### Computed distance to the site's neighbours and substitution energy of bromine-doped crystals

The table below lists the distance to the site's neighbours and substitution energy of 9 bromine-doped crystals. All values were calculated with MACE-MPA-0 in MACE.

\begin{tabular}{lrrrr}
\hline
crystal & crystal structure & defect & mean distance to neighbours (Å) & substitution energy (eV) \\
\hline
Si & diamond & Br-doped, cell of 54 atoms & 2.715 & 2.16 \\
Mg2ZnCl6 & – & Br-doped, sheet, cell of 27 atoms & 2.649 & 0.40 \\
Al2SeS & – & Br-doped, sheet, cell of 36 atoms & 2.600 & 0.36 \\
GeS & – & Br-doped, sheet, cell of 32 atoms & 2.885 & 0.24 \\
Pb4TeSe2S & Pmmm & Br-doped, cell of 32 atoms & 3.251 & -0.33 \\
Ag2HgSnSe2S2 & C2 & Br-doped, cell of 32 atoms & 3.000 & -0.49 \\
In2S3 & R-3c & Br-doped, cell of 30 atoms & 2.978 & -0.53 \\
Hg2SeS & P3m1 & Br-doped, cell of 32 atoms & 2.981 & -0.62 \\
BaSeS & Cc & Br-doped, cell of 24 atoms & 3.173 & -0.93 \\
\hline
\end{tabular}

The table shows a tendency for the substitution energy to decrease as the distance to the site's neighbours increases, such that crystals with a larger distance to the site's neighbours mostly have a lower substitution energy. A counterexample is provided by Br-doped Pb4TeSe2S and Br-doped Hg2SeS. With a distance to the site's neighbours of 3.251 Å, Br-doped Pb4TeSe2S exceeds the 2.981 Å of Br-doped Hg2SeS in this respect, yet its substitution energy is higher: -0.33 eV, as opposed to -0.62 eV for Br-doped Hg2SeS. Another exception concerns Br-doped Si, whose distance to the site's neighbours of 2.715 Å is larger than the 2.600 Å of Br-doped Al2SeS, while its substitution energy of 2.16 eV is nonetheless higher than the 0.36 eV of Br-doped Al2SeS. The values of the distance to the site's neighbours span the interval between 2.600 Å, found for Br-doped Al2SeS, and 3.251 Å, found for Br-doped Pb4TeSe2S.